**Computed formation energy, Debye temperature and elastic constant C44 for crystals that contain nitrogen**

Here we have 18 crystals that contain nitrogen. For each one, the formation energy, Debye temperature and elastic constant C44 were calculated with SevenNet-l3i5 in SevenNet.

```
crystal,structure,formation energy (eV/atom),elastic Debye temperature (K),C44 (GPa)
Hf2CrN3,P-3m1,-1.332,463.41,119.74
Sc2InN3,P-3m1,-1.204,603.04,83.35
Zr2MoN3,P-3m1,-1.142,447.33,103.59
TiV4CN4,P3m1,-1.073,817.61,117.48
Ta4VN5,I4/m,-0.980,353.70,53.30
TiMoN2,P-3m1,-0.971,535.78,59.20
Nb4VN5,I4/m,-0.929,489.59,46.48
TiMoN,P3m1,-0.861,508.75,74.58
HfWN2,P-3m1,-0.757,390.59,76.13
ZrCrN2,P-3m1,-0.713,517.71,60.97
Cr2WMoN4,P3m1,-0.442,495.94,46.66
ScIn3N4,P3m1,-0.368,373.61,43.08
MgGeN2,R-3m,-0.367,630.94,79.31
Al3NiN,Pm-3m,-0.306,566.71,52.11
CrW3MoN5,P3m1,-0.279,378.09,32.87
CrMo3C2N2,P-6m2,-0.219,540.61,55.08
GaInAsN,P3m1,-0.066,254.07,17.58
VNi3N,Pm-3m,0.032,364.43,38.88
```

In the table, Hf2CrN3 has the highest elastic constant C44. That value is 119.74 GPa. At the other end sits GaInAsN, with 17.58 GPa. The elastic constant C44 and the formation energy tend to go opposite ways. A higher elastic constant C44 usually comes with a lower formation energy. There can be exceptions. Not every pair follows this. For MgGeN2, the elastic constant C44 is 79.31 GPa, above the 53.30 GPa of Ta4VN5. But the formation energy of MgGeN2 is −0.367 eV/atom, which is higher than the −0.980 eV/atom of Ta4VN5.

One caveat: these calculations say nothing about whether each crystal can be made. Some are only known on paper.